## Crystals that contain silver: Young's modulus, elastic constant C33 and minimum optical phonon frequency

Below you'll find 12 crystals that contain silver with their Young's modulus, elastic constant C33 and minimum optical phonon frequency. These are calculated values. The method was PBEsol, run in the unnamed plane-wave code.

| crystal | Young's modulus (GPa) | C33 (GPa) | min. optical phonon at Γ (cm⁻¹) |
|---|---|---|---|
| TiAlAg2 (P4mm) | 127.84 | 147.15 | 93.67 |
| Cu2AgRh (P4/mmm) | 119.57 | 215.80 | 36.97 |
| In2AgBiSe2 (I-4m2) | 35.64 | 52.73 | 20.05 |
| AgInTe2 (R3m) | 29.34 | 63.09 | 25.45 |
| AlAgHg2Te4 (I-42m) | 42.05 | 56.50 | 25.32 |
| Ta2AgSb3 (P-4m2) | 183.59 | 256.38 | 85.83 |
| Cu5Ag (P4/mmm) | 134.41 | 172.62 | 81.09 |
| TlAgSe2 (I-42d) | 35.52 | 59.72 | 26.98 |
| Ti2AlAg (P3m1) | 148.80 | 243.11 | 83.33 |
| CuAgGe2 (P-3m1) | 75.75 | 159.64 | 84.23 |
| TiAlAg (I4mm) | 160.17 | 165.63 | 133.68 |
| Al2CuAg (P-6m2) | 112.87 | 215.25 | 73.08 |

Ta2AgSb3 has the highest elastic constant C33 in the table, at 256.38 GPa. In2AgBiSe2 has the lowest, at 52.73 GPa. Crystals with a higher Young's modulus mostly have a higher elastic constant C33 as well. It is a tendency, not a strict rule.

TiAlAg is one case that doesn't fit. Its Young's modulus of 160.17 GPa is higher than the 119.57 GPa of Cu2AgRh. Its elastic constant C33 of 165.63 GPa is lower than the 215.80 GPa of Cu2AgRh. Likewise, TiAlAg2 and Al2CuAg do not follow it. For Young's modulus, TiAlAg2 comes out at 127.84 GPa and Al2CuAg at 112.87 GPa, so TiAlAg2 has the higher Young's modulus. For elastic constant C33, TiAlAg2 gives 147.15 GPa and Al2CuAg gives 215.25 GPa, so the elastic constant C33 of TiAlAg2 is lower.